## Calculated band gap, lattice parameter c and formation energy for crystals of space group Cc that contain selenium

The table contains 7 crystals of space group Cc that contain selenium together with their band gap, lattice parameter c and formation energy, which were calculated with HSE06 in the unnamed plane-wave code.

| crystal | band gap (eV) | c (Å) | formation energy (eV/atom) |
|---|---|---|---|
| InCuSeS | 1.07 | 6.9962 | -0.6162 |
| Ga2TeSeS | 2.79 | 7.2413 | -0.6607 |
| Mg2CdSe3 | 2.82 | 7.3716 | -1.1968 |
| Al2TeSeS | 3.44 | 7.1982 | -0.9464 |
| MgCd2Se3 | 2.16 | 7.4501 | -0.9818 |
| GaCuSeS | 1.73 | 6.6336 | -0.6815 |
| MgZn3Se4 | 2.61 | 7.8057 | -0.9977 |

The lattice parameter c ranged from 6.6336 Å for GaCuSeS to 7.8057 Å for MgZn3Se4. I found that a higher formation energy usually went together with a smaller lattice parameter c.

An exception to this was InCuSeS: its formation energy (-0.6162 eV/atom) was higher than that of GaCuSeS (-0.6815 eV/atom), but its lattice parameter c (6.9962 Å) was larger than that of GaCuSeS (6.6336 Å). The 4 crystals that contain sulfur had a mean lattice parameter c of 7.0173 Å, while the mean for the remaining crystals was 7.5425 Å.